**Calculated volume per atom and density of elemental crystals**

This entry collects calculated values of the volume per atom and density for 12 elemental crystals. All calculations were carried out in VASP 6.6.1 at the RPBE level.

```
crystal,structure,volume per atom (Å³),density (g/cm³)
B,R-3m,7.4,2.4
Te,Pm-3m,33.6,6.3
Sn,Pm-3m,30.2,6.5
Mo,diamond,23.6,6.8
Nb,Pm-3m,20.6,7.5
Mn,P6_3/mmc,11.1,8.2
Bi,bcc,32.5,10.7
Hg,bcc,30.3,11.0
Rh,fcc,14.3,11.9
Hf,P6/mmm,22.8,13.0
Au,bcc,18.5,17.7
Ir,fcc,14.8,21.6
```

No consistent relation between the density and the volume per atom can be seen in these data. Dividing the mean atomic mass, in u, by the volume per atom, in Å³, and multiplying by 1.6605 gives the density in g/cm³.